# Bulk modulus, lattice parameter a and transverse speed of sound of crystals with the antifluorite structure

The values below are calculated, not measured. They give the bulk modulus, lattice parameter a and transverse speed of sound of 10 crystals with the antifluorite structure, from CHGNet 0.3.0 runs in the chgnet package.

| crystal | bulk modulus (GPa) | a (Å) | transverse speed of sound (km/s) |
|---|---|---|---|
| Mg2Pb | 30.30 | 6.9441 | 0.407 |
| Ga2Au | 70.70 | 6.2100 | 0.640 |
| Al2Au | 105.62 | 6.0556 | 0.801 |
| Mg2Sn | 38.44 | 6.8132 | 1.084 |
| Rb2S | 13.67 | 7.8178 | 1.259 |
| Rb2Se | 18.22 | 8.1043 | 1.530 |
| Mg2Cu | 40.63 | 6.2381 | 1.956 |
| Mg2Si | 57.15 | 6.3624 | 2.003 |
| Mg2Ge | 63.77 | 6.4236 | 2.252 |
| Mg2Ni | 49.06 | 6.1297 | 2.295 |

The lattice parameter a ranges from 6.0556 Å for Al2Au to 8.1043 Å for Rb2Se. As a rule, the lattice parameter a is smaller where the bulk modulus is higher. The rule does not always hold. Compare Mg2Ge and Mg2Cu: bulk modulus 63.77 GPa and 40.63 GPa, lattice parameter a 6.4236 Å and 6.2381 Å. Here the crystal with the higher bulk modulus has the larger lattice parameter a, against the trend. In the series Mg2Si 6.3624 Å, Mg2Ge 6.4236 Å, Mg2Sn 6.8132 Å, Mg2Pb 6.9441 Å, one element moves down its group. The lattice parameter a rises at each step.